### Maximum gap near the Fermi level and maximum atomic spin moment for point defects in crystals that contain silicon

For this exercise, 9 point defects in crystals that contain silicon were calculated with r2SCAN+rVV10 in VASP, and the table gives their maximum gap near the Fermi level and maximum atomic spin moment. These calculations start from structures that had already been relaxed with PBE.

| crystal | crystal structure | defect | max. gap near the Fermi level (eV) | max. spin moment of an atom (μB) |
|---|---|---|---|---|
| TiSiO4 | Cmmm | V-doped, cell of 24 atoms | 0.836 | 0.9 |
| HfSiGe2O8 | P2 | Ge vacancy (site 2 of 2), cell of 23 atoms | 2.518 | 0.7 |
| NbSi2BiO8 | I-4m2 | V-doped, cell of 36 atoms | 0.612 | 0.4 |
| Si3GeO8 | C2/m | Ag-doped, cell of 36 atoms | 3.012 | 0.4 |
| Si3N4 | P31c | Ga-doped, cell of 28 atoms | 4.703 | 0.2 |
| Si2GeN4 | Cc | Bi-doped, cell of 28 atoms | 1.489 | 0.2 |
| MgSiN2 | Pna2_1 | N vacancy (site 1 of 2), cell of 31 atoms | 1.702 | 0.2 |
| SiGeO4 | Pnc2 | Ga-doped, cell of 24 atoms | 3.594 | 0.1 |
| SiGe5N8 | I-4 | 10% Bi | 0.374 | 0.1 |

The maximum gap near the Fermi level does not follow the maximum atomic spin moment in any clear way for these crystals. Of the crystals in the table, Ga-doped Si3N4 has the largest maximum gap near the Fermi level, 4.703 eV, and SiGe5N8 with 10% Bi the smallest, 0.374 eV.